Volumes per atom across crystals of space group P6/mmm that contain chlorine

Take 7 crystals of space group P6/mmm that contain chlorine. Their volumes per atom were worked out with PBE in VASP, and that is what the table shows. We didn't calculate the mean atomic mass. You can read it off the chemical formula.

```
crystal  mean atomic mass (u)  volume per atom (Å³)
TlCl5                   63.60                  28.4
SrCl2                   52.84                  26.6
Be2SbCl                 43.81                  23.0
SiCl5                   34.22                  29.2
Si5Cl                   29.31                  16.9
NaCl                    29.22                  43.0
Li5Cl3                  17.63                  22.8
```

Knowing the volume per atom of a crystal here doesn't tell you much about its mean atomic mass, since the two aren't related in any obvious way. With volumes per atom of 23.0 Å³ and 22.8 Å³, Be2SbCl and Li5Cl3 are practically level, while their mean atomic masses, 43.81 u and 17.63 u, differ clearly. Of all the crystals here, the volume per atom is largest for NaCl (43.0 Å³) and smallest for Si5Cl (16.9 Å³).